The table below holds the minimum optical phonon frequency and Drude plasma energy for 11 elemental crystals. All values are computed with r2SCAN in the unnamed code.

```
crystal,min. optical phonon at Γ (cm⁻¹),Drude plasma energy (eV)
Ti (hcp),147.89,3.916
Zr (hcp),88.43,4.043
La (hcp),31.86,4.912
In (Cmce),45.58,4.930
Mg (hcp),134.04,7.334
Cu (hcp),111.20,8.940
Sn (I4_1/amd),48.75,9.053
Au (hcp),38.06,9.110
In (hcp),20.68,10.234
Sn (I4/mmm),41.92,11.402
Al (hcp),157.00,12.747
```

The Drude plasma energy ranges from 3.916 eV for Ti up to 12.747 eV for Al. The Drude plasma energy and the minimum optical phonon frequency appear unrelated in this set of crystals. The Drude plasma energy hardly differs between Cu and Au, at 8.940 eV and 9.110 eV, yet the minimum optical phonon frequency is 111.20 cm⁻¹ for Cu and 38.06 cm⁻¹ for Au.